**Calculated Fermi velocity, density and band gap across crystals that contain lithium**

Using VASP with r2SCAN, we calculated the Fermi velocity, density and band gap of 12 crystals that contain lithium, and the results are collected in the table. Unlike the other columns, the mean atomic mass comes directly from the formula, not from calculation.

| crystal | structure | mean Fermi velocity (×10⁵ m/s) | density (g/cm³) | mean atomic mass (u) | band gap (eV) |
|---|---|---|---|---|---|
| LiPt2Sn | Heusler | 8.5 | 13.7 | 128.95 | 0.000 |
| LiIn2Ir | Heusler | 9.4 | 10.4 | 107.20 | 0.000 |
| Li2AuSn | F-43m | 10.9 | 8.1 | 82.39 | 0.000 |
| LiRh2As | Heusler | 3.0 | 9.4 | 71.92 | 0.000 |
| LiCd | Fd-3m | 10.8 | 5.3 | 59.67 | 0.000 |
| Li2InPd | F-43m | 9.3 | 6.1 | 58.78 | 0.000 |
| Li3Hg | Fm-3m | 8.3 | 5.5 | 55.35 | 0.000 |
| Li2CdGe | Heusler | 8.5 | 5.1 | 49.73 | 0.000 |
| LiAlCu2 | Heusler | 11.6 | 5.4 | 40.25 | 0.000 |
| Li3In | Fm-3m | 8.9 | 3.1 | 33.91 | 0.000 |
| Li3Zn | Fm-3m | 8.1 | 2.2 | 21.55 | 0.000 |
| NaLiO2 | P4/mmm | 1.2 | 2.4 | 15.48 | 0.000 |

Across the table, mean atomic mass mostly increases along with density, so a higher density tends to mean a higher mean atomic mass. Li3Hg and LiCd run against this tendency: Li3Hg has the higher density of the two (5.5 g/cm³ against 5.3 g/cm³), yet its mean atomic mass is lower (55.35 u against 59.67 u). LiPt2Sn has the highest density in the table, at 13.7 g/cm³, and Li3Zn the lowest, at 2.2 g/cm³.